Comparison of crystals of space group R3m by density, minimum direct gap and volume per atom

We calculated the density, minimum direct gap and volume per atom of 11 crystals of space group R3m with SCAN in VASP and list the results below.

| crystal | density (g/cm³) | minimum direct gap (eV) | volume per atom (Å³) |
|---|---|---|---|
| AlBN2 | 3.3 | 4.6 | 8.2 |
| Sc2O3 | 3.7 | 4.0 | 12.3 |
| B5As2P3 | 4.0 | 3.0 | 12.4 |
| BaTiS3 | 4.1 | 1.3 | 22.7 |
| Ga2AsP | 4.7 | 1.3 | 21.4 |
| AlInSbAs | 4.9 | 0.3 | 28.7 |
| Cd2SeS | 5.2 | 1.0 | 26.9 |
| Be2Cd2Te3Se | 5.4 | 1.2 | 26.8 |
| RbLuAsI | 5.7 | 2.5 | 33.7 |
| Ga2O3 | 6.1 | 2.6 | 10.2 |
| Hf4NiPt3Ge4 | 12.6 | 1.5 | 18.1 |

The volume per atom broadly decreases as the minimum direct gap increases across the table. Compared with Be2Cd2Te3Se, RbLuAsI has a larger minimum direct gap (2.5 eV against 1.2 eV) but a larger volume per atom (33.7 Å³ against 26.8 Å³), contrary to the trend. No crystal in the table exceeds AlBN2 in minimum direct gap, at 4.6 eV, and none falls below AlInSbAs, at 0.3 eV.